Net spin moment per atom, degree of spin polarisation near the Fermi level and lattice parameter a of crystals of space group Pm-3

The net spin moment per atom, degree of spin polarisation near the Fermi level and lattice parameter a given here for 7 crystals of space group Pm-3 were obtained by calculation, using PBE as implemented in VASP.

```
crystal  net moment per atom (μB)  degree of spin polarisation (%)  a (Å)
Mn6AlIn                       0.5                               34  4.638
V6AlIn                        0.3                               15  4.894
V6AuSi                        0.3                                1  4.792
CoIrMo6                       0.2                               11  4.944
V6NiSi                        0.2                               14  4.689
V6GaPb                        0.2                               27  4.915
Ti6GaPb                       0.1                                9  5.194
```

In most cases, a crystal whose net spin moment per atom is larger has a lattice parameter a that is smaller, although there are exceptions. V6AlIn and V6NiSi go against this tendency. The net spin moment per atom of V6AlIn (0.3 μB) is larger than that of V6NiSi (0.2 μB), yet its lattice parameter a (4.894 Å) is larger than the lattice parameter a of V6NiSi (4.689 Å). Ti6GaPb has the largest lattice parameter a in this set, 5.194 Å, while Mn6AlIn has the smallest, 4.638 Å.